The volume per atom and formation energy below are computed values. We got them with PBE in CP2K, for 9 crystals that contain silicon.

| crystal | structure | volume per atom (Å³) | formation energy (eV/atom) |
|---|---|---|---|
| Si7Ge | R3m | 20.8 | 0.014 |
| Si11C | C2 | 18.3 | 0.082 |
| HfNiIr2Si4 | Pm | 14.7 | -0.438 |
| Hf2W3Si10 | C2/m | 14.6 | -0.311 |
| Zr2Si3C5 | R3m | 12.8 | -0.020 |
| Ni4Si3Ge | Pm | 12.7 | -0.410 |
| CoSi2 | I4/mmm | 12.0 | -0.050 |
| ZrSi3O8 | C222 | 10.2 | -2.548 |
| HfSiO4 | P-4m2 | 10.2 | -2.616 |

Put the volume per atom next to the formation energy. Mostly, when one goes up, so does the other. The trend isn't perfect. Compare HfNiIr2Si4 with CoSi2. Volume per atom: 14.7 Å³ and 12.0 Å³. Formation energy: -0.438 eV/atom and -0.050 eV/atom. So HfNiIr2Si4 has the larger volume per atom, but its formation energy is lower.